For 21 crystals of space group I-4m2, effective electron mass and minimum direct gap were calculated with PBE, using CP2K. The table gives the results. Not all of these crystals need be possible to make, and such calculations do not settle it. Some exist only on paper.

```
crystal	electron mass (mₑ)	minimum direct gap (eV)
Al2GaSb2As	0.04	0.318
Al2GaSbAs2	0.06	0.743
AlGa2As2P	0.07	1.020
Cd4HgS5	0.08	0.648
MgCd4TeS4	0.11	0.631
Zn5Se3S2	0.11	1.332
Al2InSbP2	0.13	0.838
Y2TeSe2	0.25	0.693
SnSiO4	0.28	2.220
HfSi4C5	0.31	0.758
ZrHfGe2O8	0.49	3.957
Hf2SiSnO8	0.58	3.405
Hf2SiGeO8	0.60	4.604
ZrHf2SiO8	0.61	4.119
La2Zr3ZnO10	0.61	2.788
Hf2SiPbO8	0.63	1.974
TaSi2AsO8	0.83	2.298
LaLuV2O8	1.18	2.893
ZrHfSiGeO8	1.51	4.667
Zr2TiSiO8	1.61	3.535
ZrSi6C7	3.19	0.826
```

3.19 mₑ for ZrSi6C7 is the largest effective electron mass listed. The smallest is 0.04 mₑ, for Al2GaSb2As. As a rule, where the minimum direct gap is larger, the effective electron mass is larger too. ZrHfGe2O8 and ZrSi6C7 go against this. ZrHfGe2O8 has the larger minimum direct gap (3.957 eV against 0.826 eV), yet its effective electron mass is smaller: 0.49 mₑ against 3.19 mₑ. The same break shows for AlGa2As2P against Y2TeSe2. With the larger minimum direct gap, 1.020 eV against 0.693 eV, AlGa2As2P still has an effective electron mass that is smaller, 0.07 mₑ against 0.25 mₑ. Down the group the effective electron mass shows no consistent rise or fall: Hf2SiGeO8 0.60 mₑ, Hf2SiSnO8 0.58 mₑ, Hf2SiPbO8 0.63 mₑ.